Computed maximum gap near the Fermi level and maximum atomic spin moment of bismuth-doped crystals

The table below lists the maximum gap near the Fermi level and maximum atomic spin moment of 11 bismuth-doped crystals, calculated with HSE06 in VASP. For the structure relaxation, r2SCAN was used, which is not the method behind the values shown here.

| crystal | crystal structure | defect | max. gap near the Fermi level (eV) | max. spin moment of an atom (μB) |
|---|---|---|---|---|
| ZrGeO4 | I4_1/a | Bi-doped, cell of 24 atoms | 2.4 | 0.208 |
| GeS2 | Fdd2 | Bi-doped, cell of 36 atoms | 1.8 | 0.228 |
| Ag2SO3 | P2_1/c | Bi-doped, cell of 48 atoms | 2.7 | 0.191 |
| ZnS | wurtzite | Bi-doped, cell of 36 atoms | 1.8 | 0.320 |
| BeCd3S4 | P-43m | Bi-doped, cell of 32 atoms | 0.9 | 0.306 |
| CdCuAgSiTe4 | I-4 | Bi-doped, cell of 40 atoms | 0.7 | 0.135 |
| PtN2 | Pa-3 | Bi-doped, cell of 24 atoms | 0.8 | 0.101 |
| Mg2GeO4 | spinel | Bi-doped, cell of 56 atoms | 1.9 | 0.174 |
| MnF2 | P4_2/mnm | Bi-doped, cell of 24 atoms | 2.5 | 4.637 |
| MgZnCd2Te4 | Amm2 | Bi-doped, cell of 32 atoms | 0.8 | 0.261 |
| Si3Ge3N8 | R3 | Bi-doped, cell of 28 atoms | 1.3 | 0.233 |

The maximum gap near the Fermi level does not follow the maximum atomic spin moment in any clear way here. Among the crystals in the table, 3 contain cadmium. Their mean maximum gap near the Fermi level is 0.8 eV, compared with 1.9 eV for all others.